### Point defects in crystals that contain tantalum compared by change in volume per atom and distance to the site's neighbours

I ran MACE-MPA-0 calculations in MACE 0.3.16 for 7 point defects in crystals that contain tantalum, and the table collects the resulting change in volume per atom and distance to the site's neighbours.

```
crystal      crystal structure                      defect  change in volume (%)  mean distance to neighbours (Å)
Y2TaNbO8                    C2                     12.5% P                   6.1                             1.73
TaNbB2O8                 I-4m2  Hf-doped, cell of 48 atoms                   0.8                             2.14
Ta3N5                     Cmcm                    8.33% Sn                   1.1                             2.17
TaInO4                    P2/c                      25% Zn                  -0.7                             2.19
Ti3Ta3Al2C4               P3m1  Hf-doped, cell of 48 atoms                   0.9                             2.20
MgTa2O6               P4_2/mnm   S-doped, cell of 36 atoms                   2.6                             2.32
Ta2Nb4C3N3                P3m1                    16.7% Si                   4.2                             2.77
```

I looked for a link between the distance to the site's neighbours and the change in volume per atom in these crystals and did not find a clear one. The largest distance to the site's neighbours in the table belongs to Ta2Nb4C3N3 with 16.7% Si, at 2.77 Å, and the smallest to Y2TaNbO8 with 12.5% P, at 1.73 Å. If I separate the 4 crystals that contain oxygen from the others, their mean distance to the site's neighbours comes to 2.09 Å, compared with 2.38 Å.